For this table I ran UPET with PET-OMAD-S+D3(BJ) on 8 crystals of three elements and took their bulk modulus, elastic constant C11 and transverse speed of sound from the output.

\begin{tabular}{lrrr}
\hline
crystal & bulk modulus (GPa) & C11 (GPa) & transverse speed of sound (km/s) \\
\hline
Ga4InP5 (I-4m2) & 81 & 145.25 & 3.032 \\
SrSnO3 (cubic perovskite) & 159 & 319.79 & 3.860 \\
AlGa3P4 (P-4m2) & 85 & 154.25 & 3.413 \\
Si5SnC6 (P31m) & 205 & 438.86 & 6.155 \\
Ga2AsP (P-4m2) & 75 & 137.66 & 2.845 \\
Mg4CdS5 (I-4m2) & 60 & 87.66 & 2.414 \\
AlIn3P4 (P-4m2) & 74 & 124.90 & 2.715 \\
LiTaO3 (P4/mbm) & 163 & 257.44 & 3.814 \\
\hline
\end{tabular}

Si5SnC6 comes out on top in transverse speed of sound at 6.155 km/s, while Mg4CdS5 sits at the bottom with 2.414 km/s. Sorting by transverse speed of sound reproduces the order by elastic constant C11 exactly, with no crystal out of place. Among the 4 crystals that contain phosphorus, the mean transverse speed of sound is 3.001 km/s, compared with 4.061 km/s for the remaining ones.